For 12 crystals of space group P-4m2, the lattice parameter a and isotopically pure lattice thermal conductivity at 300 K are given in the following table. The values were obtained from calculations with PET-OMAD-S in UPET. Unlike the other values, the mean atomic mass is not a calculated result. It is taken from the formula.

```
crystal     mean atomic mass (u)   a (Å)  lattice thermal conductivity at 300 K, single isotopes (W/(m K))
AlBN2                      16.45  2.7950                                                            112.37
ScAlN2                     24.99  3.2603                                                             95.00
ZnBeS2                     34.63  3.5859                                                             33.92
MgZn3O4                    35.56  3.2331                                                             31.23
Al2Ga3InN6                 38.50  3.2060                                                             65.31
AlBAs2                     46.91  3.6475                                                             78.79
ScInN2                     46.95  3.4828                                                             56.34
MgCdS2                     50.21  4.0667                                                              9.86
Al3InAs2P2                 50.94  4.0017                                                             14.90
MgCd3O4                    53.19  3.4674                                                             10.63
In2AsP                     83.88  4.2287                                                             36.41
InAlSb2                    96.33  4.4718                                                             13.15
```

As a rule, crystals with a higher isotopically pure lattice thermal conductivity at 300 K are seen to have a lower mean atomic mass, although there are exceptions. Not all crystals follow the trend, as AlBAs2 and ZnBeS2 show. The isotopically pure lattice thermal conductivity at 300 K is higher for AlBAs2 (78.79 W/(m K) versus 33.92 W/(m K)), but the mean atomic mass of AlBAs2, 46.91 u, is higher than that of ZnBeS2, 34.63 u. The highest isotopically pure lattice thermal conductivity at 300 K in the table is found for AlBN2 (112.37 W/(m K)), and the lowest isotopically pure lattice thermal conductivity at 300 K for MgCdS2 (9.86 W/(m K)).